Below are the band gap, electron affinity and mean nearest-neighbour distance of 13 films that contain gallium. All values come from PBEsol calculations run in VASP.

<table>
<tr><th>crystal</th><th>crystal structure</th><th>film</th><th>band gap (eV)</th><th>electron affinity (eV)</th><th>mean nearest-neighbour distance (Å)</th></tr>
<tr><td>Ga4InSbAs4(11-20)</td><td>R3m</td><td>6.2 Å</td><td>0.15</td><td>4.75</td><td>2.485</td></tr>
<tr><td>Ga2In3As5(11-20)</td><td>R3m</td><td>6.3 Å</td><td>0.32</td><td>4.65</td><td>2.520</td></tr>
<tr><td>Ga2InSb3(100)</td><td>I-4m2</td><td>8.8 Å</td><td>0.46</td><td>4.04</td><td>2.677</td></tr>
<tr><td>Ga2SbP(10-10)</td><td>–</td><td>8 Å, P at the surface</td><td>0.63</td><td>4.70</td><td>2.418</td></tr>
<tr><td>GaIn2Sb2As(11-20)</td><td>P3m1</td><td>8.8 Å</td><td>0.69</td><td>3.97</td><td>2.639</td></tr>
<tr><td>Al3Ga3Sb2As3P(010)</td><td>Cm</td><td>12.3 Å</td><td>0.71</td><td>4.23</td><td>2.445</td></tr>
<tr><td>Ga3SbAs2(11-20)</td><td>P3m1</td><td>8.2 Å</td><td>0.77</td><td>4.03</td><td>2.474</td></tr>
<tr><td>Ga2AsP(11-20)</td><td>R3m</td><td>11.8 Å</td><td>0.89</td><td>4.20</td><td>2.365</td></tr>
<tr><td>AlGaS3(100)</td><td>C2/m</td><td>15.1 Å</td><td>0.95</td><td>5.36</td><td>2.287</td></tr>
<tr><td>AlGaAsP(010)</td><td>Pmc2_1</td><td>6.8 Å</td><td>1.13</td><td>4.04</td><td>2.373</td></tr>
<tr><td>AlGa3InP5(11-20)</td><td>R3m</td><td>7.8 Å</td><td>1.20</td><td>4.22</td><td>2.351</td></tr>
<tr><td>GaBSbN(11-20)</td><td>R3m</td><td>3.5 Å</td><td>1.37</td><td>3.53</td><td>1.730</td></tr>
<tr><td>Ga2SeS(110)</td><td>Pmn2_1</td><td>10.4 Å</td><td>1.39</td><td>4.30</td><td>2.332</td></tr>
</table>

- Crystals with a larger band gap mostly have a smaller mean nearest-neighbour distance, though not in every case.
- For Ga2InSb3(100) and Ga4InSbAs4(11-20), things go the other way: Ga2InSb3(100) leads in band gap with 0.46 eV against 0.15 eV, but its mean nearest-neighbour distance is larger, at 2.677 Å compared with 2.485 Å.
- One more exception appears for Ga3SbAs2(11-20) and Ga2SbP(10-10). Even though Ga3SbAs2(11-20) has the larger band gap, 0.77 eV versus 0.63 eV for Ga2SbP(10-10), the mean nearest-neighbour distance of Ga3SbAs2(11-20) is larger, with 2.474 Å versus 2.418 Å.
- Ranked by mean nearest-neighbour distance, Ga2InSb3(100) stands at the top with 2.677 Å and GaBSbN(11-20) at the bottom with 1.730 Å.
- Although GaBSbN(11-20) and Ga2SeS(110) have nearly the same band gap (1.37 eV and 1.39 eV), their mean nearest-neighbour distances differ clearly, at 1.730 Å and 2.332 Å.